Listed below are shear modulus, elastic constant C33 and density for 14 crystals of space group P-3m1. None of the values is measured, since all come from SevenNet-l3i5+D3(BJ) calculations in SevenNet 0.13.0.

```json
[
  {"crystal": "Mg3As2", "shear modulus (GPa)": 24, "C33 (GPa)": 78, "density (g/cm³)": 3.60},
  {"crystal": "GdScF6", "shear modulus (GPa)": 41, "C33 (GPa)": 314, "density (g/cm³)": 4.73},
  {"crystal": "CaMg2Bi2", "shear modulus (GPa)": 15, "C33 (GPa)": 59, "density (g/cm³)": 5.75},
  {"crystal": "Hf2Se3S", "shear modulus (GPa)": 22, "C33 (GPa)": 46, "density (g/cm³)": 7.26},
  {"crystal": "ScAl2GaO6", "shear modulus (GPa)": 96, "C33 (GPa)": 327, "density (g/cm³)": 4.36},
  {"crystal": "LaScAl2O6", "shear modulus (GPa)": 64, "C33 (GPa)": 278, "density (g/cm³)": 4.71},
  {"crystal": "YGa2InO6", "shear modulus (GPa)": 69, "C33 (GPa)": 245, "density (g/cm³)": 5.99},
  {"crystal": "GaInCu2O4", "shear modulus (GPa)": 44, "C33 (GPa)": 418, "density (g/cm³)": 6.26},
  {"crystal": "LuScF6", "shear modulus (GPa)": 47, "C33 (GPa)": 334, "density (g/cm³)": 5.36},
  {"crystal": "Na3LiS4", "shear modulus (GPa)": 12, "C33 (GPa)": 51, "density (g/cm³)": 2.18},
  {"crystal": "LuScAl2O6", "shear modulus (GPa)": 94, "C33 (GPa)": 289, "density (g/cm³)": 5.69},
  {"crystal": "CaMg2Sb2", "shear modulus (GPa)": 20, "C33 (GPa)": 63, "density (g/cm³)": 4.01},
  {"crystal": "CaMg2As2", "shear modulus (GPa)": 32, "C33 (GPa)": 85, "density (g/cm³)": 3.49},
  {"crystal": "Ba5Ta2Nb2O15", "shear modulus (GPa)": 58, "C33 (GPa)": 182, "density (g/cm³)": 6.98}
]
```

In most cases, a higher shear modulus goes with a higher elastic constant C33. A counterexample is found in YGa2InO6 and GaInCu2O4. With 69 GPa against 44 GPa, YGa2InO6 has the higher shear modulus. With 245 GPa against 418 GPa, its elastic constant C33 is still lower than that of GaInCu2O4.

The elastic constant C33 ranges from 46 GPa for Hf2Se3S to 418 GPa for GaInCu2O4. In the series CaMg2As2 85 GPa, CaMg2Sb2 63 GPa, CaMg2Bi2 59 GPa, one element moves down a group while the rest stays fixed. The elastic constant C33 falls at every step.